Below are the longitudinal speed of sound, Young's modulus and mean nearest-neighbour distance for 12 crystals of space group C2/m, calculated with PET-OMat-S as implemented in UPET 0.3.1.

\begin{tabular}{lrrr}
\hline
crystal & longitudinal speed of sound (km/s) & Young's modulus (GPa) & mean nearest-neighbour distance (Å) \\
\hline
Rh2Ru5 & 6.47 & 426.07 & 2.674 \\
WSi3O8 & 8.86 & 392.02 & 1.821 \\
Hf4CN3 & 5.80 & 377.00 & 2.267 \\
Zr4Hf3N7 & 6.49 & 334.61 & 2.263 \\
Ru3OsP8 & 7.32 & 326.09 & 2.291 \\
FeNi4 & 5.68 & 232.34 & 2.478 \\
Fe7Ni & 5.45 & 191.03 & 2.457 \\
Li2ScGaO4 & 6.63 & 140.03 & 2.063 \\
Mg2CdC3N6 & 6.43 & 88.04 & 1.496 \\
Ga4Ni3 & 4.37 & 85.61 & 2.432 \\
PtSn3Se4S4 & 3.51 & 57.18 & 2.539 \\
Sn7TeSe6 & 3.47 & 55.08 & 3.026 \\
\hline
\end{tabular}

Looking at the Young's modulus, the extremes are Rh2Ru5 at 426.07 GPa and Sn7TeSe6 at 55.08 GPa. There is a general tendency for the Young's modulus to be higher where the longitudinal speed of sound is higher, with some exceptions. The trend breaks for Li2ScGaO4 relative to Hf4CN3, where a higher longitudinal speed of sound (6.63 km/s rather than 5.80 km/s) comes with a Young's modulus that is lower, namely 140.03 GPa rather than 377.00 GPa. For Zr4Hf3N7 and Mg2CdC3N6 the longitudinal speed of sound is practically the same (6.49 km/s and 6.43 km/s), whereas the Young's modulus comes out at 334.61 GPa and 88.04 GPa respectively.